**Computed minimum direct gaps of crystals that contain zirconium**

In this experiment 10 crystals that contain zirconium were calculated with optB88-vdW in CP2K 2026.2, and their minimum direct gaps are set out below. Before these calculations, all structures were relaxed with r2SCAN+D3(BJ). The mean atomic mass is fixed by the composition and is not an outcome of the calculations.

```
crystal,minimum direct gap (eV),mean atomic mass (u)
ZrHf2TiSe8 (P2),0.323,94.0
ZrSe3 (P2_1/m),0.670,82.0
ZrHf2Te2S4 (C2/m),0.820,92.4
ZrSe2 (R-3m),1.063,83.1
ZrHf2SeS5 (P3m1),1.116,76.4
ZrHfSn2S8 (Pm),1.260,63.6
ZrHf2Se4S2 (Cm),1.313,92.0
ZrS2 (R-3m),1.507,51.8
Zr2HfS6 (P-3m1),1.522,61.5
ZrO2 (R-3m),4.237,41.1
```

On the whole, the minimum direct gap is smaller where the mean atomic mass is higher. A departure from this is found for ZrHf2Se4S2 and ZrSe3. Although the mean atomic mass of ZrHf2Se4S2 is higher (92.0 u versus 82.0 u), its minimum direct gap is larger (1.313 eV versus 0.670 eV). Down the group the minimum direct gap falls at each step: ZrO2 4.237 eV, ZrS2 1.507 eV, ZrSe2 1.063 eV. A mean minimum direct gap of 0.897 eV is found for the 5 crystals that contain selenium, and of 1.869 eV for the rest. No crystal in the table exceeds ZrO2 in minimum direct gap (4.237 eV), and none falls below ZrHf2TiSe8 (0.323 eV).